Gap between filled and empty levels and maximum shift of a host atom for a set of point defects in crystals that contain selenium

Using GPAW 26.7.0 with PBE, we calculated the gap between filled and empty levels and maximum shift of a host atom of 9 point defects in crystals that contain selenium. The results are tabulated here.

```json
[
  {"crystal": "Ge3SnTe3Se", "crystal structure": "P1", "defect": "Ge vacancy (site 3 of 3), −1% biaxial strain in the (001) plane, cell of 31 atoms", "gap between filled and empty levels (eV)": 0.000, "max. shift of a host atom (Å)": 0.2},
  {"crystal": "BiSbTe2Se", "crystal structure": "–", "defect": "Sb vacancy, sheet, cell of 34 atoms", "gap between filled and empty levels (eV)": 0.000, "max. shift of a host atom (Å)": 0.1},
  {"crystal": "Ge2SnTe2Se", "crystal structure": "P3m1", "defect": "Sn vacancy, cell of 23 atoms", "gap between filled and empty levels (eV)": 0.000, "max. shift of a host atom (Å)": 0.4},
  {"crystal": "BaAg2Se2", "crystal structure": "I4/mmm", "defect": "H interstitial, cell of 26 atoms", "gap between filled and empty levels (eV)": 0.000, "max. shift of a host atom (Å)": 0.3},
  {"crystal": "Ge2Sn2Se3S", "crystal structure": "R3m", "defect": "S-on-Sn antisite (next to 3 Se), cell of 32 atoms", "gap between filled and empty levels (eV)": 0.346, "max. shift of a host atom (Å)": 0.3},
  {"crystal": "BaPbSeS", "crystal structure": "R3m", "defect": "Pb interstitial, cell of 29 atoms", "gap between filled and empty levels (eV)": 0.600, "max. shift of a host atom (Å)": 1.5},
  {"crystal": "PdSeO3", "crystal structure": "–", "defect": "O vacancy (3-fold site), sheet, cell of 19 atoms", "gap between filled and empty levels (eV)": 0.874, "max. shift of a host atom (Å)": 0.4},
  {"crystal": "WTeSe", "crystal structure": "–", "defect": "Te vacancy, sheet, cell of 35 atoms", "gap between filled and empty levels (eV)": 1.063, "max. shift of a host atom (Å)": 0.2},
  {"crystal": "GaInSe2", "crystal structure": "–", "defect": "In-on-Ga antisite, sheet, cell of 32 atoms", "gap between filled and empty levels (eV)": 1.590, "max. shift of a host atom (Å)": 0.2}
]
```

On average, gap between filled and empty levels is 0.115 eV for the 3 crystals that contain germanium and 0.688 eV for the rest. In this set, gap between filled and empty levels and maximum shift of a host atom appear unrelated.